### Point defects in crystals that contain gold: maximum shift of a host atom, defect formation energy and density of states near the Fermi level

Calculated here with PBEsol in the unnamed plane-wave code: maximum shift of a host atom, defect formation energy and density of states near the Fermi level of 11 point defects in crystals that contain gold, one row per crystal.

| crystal | crystal structure | defect | max. shift of a host atom (Å) | defect formation energy (eV) | DOS within 0.4 eV of the Fermi level (states/eV per atom) |
|---|---|---|---|---|---|
| Li2AuP | P6_3/mmc | Au-on-P antisite, +1.2% biaxial strain in the (0001) plane, cell of 72 atoms | 0.217 | 1.244 | 0.122 |
| K2AuBr4 | P4/mmm | Au vacancy, cell of 27 atoms | 0.390 | 0.269 | 0.230 |
| CuAuSb | Pmm2 | Sb vacancy (next to 6 Au and 3 Cu), cell of 23 atoms | 0.647 | 0.989 | 0.326 |
| CuAu5Sn6 | C2/m | Sn vacancy (next to 4 Au and 2 Cu), cell of 35 atoms | 0.130 | 1.466 | 0.389 |
| AuSn2Sb2 | P-1 | Au interstitial, cell of 31 atoms | 0.542 | 0.657 | 0.419 |
| AuSn4 | C2/c | Au vacancy, cell of 29 atoms | 0.209 | 0.923 | 0.433 |
| Ca2AgAuSb4 | P-4m2 | Ca-on-Sb antisite (site 1 of 3), cell of 32 atoms | 0.330 | -0.401 | 0.465 |
| AgAu2Pt3 | Amm2 | B interstitial, cell of 37 atoms | 0.123 | -0.012 | 0.471 |
| Sc3AuRu2 | P4/mmm | C interstitial, cell of 25 atoms | 0.209 | 0.788 | 0.480 |
| Ni4CuAuSn2 | R-3m | Au-on-Ni antisite (next to 1 Au, 3 Cu, 6 Ni and 4 Sn), cell of 32 atoms | 0.194 | 0.729 | 0.491 |
| Th3Au4 | R-3 | Au interstitial, cell of 29 atoms | 0.728 | 1.007 | 0.818 |

Looking down the density of states near the Fermi level column, the values run from 0.122 states/eV per atom for the Au-on-P antisite in Li2AuP to 0.818 states/eV per atom for the Au interstitial in Th3Au4. Across these crystals, density of states near the Fermi level and defect formation energy do not follow each other in any evident way. Although the B interstitial in AgAu2Pt3 and the C interstitial in Sc3AuRu2 hardly differ in density of states near the Fermi level (0.471 states/eV per atom versus 0.480 states/eV per atom), their defect formation energy values, -0.012 eV and 0.788 eV, are clearly different. For the defect energies, atoms are exchanged with the pure elements and the defects are neutral.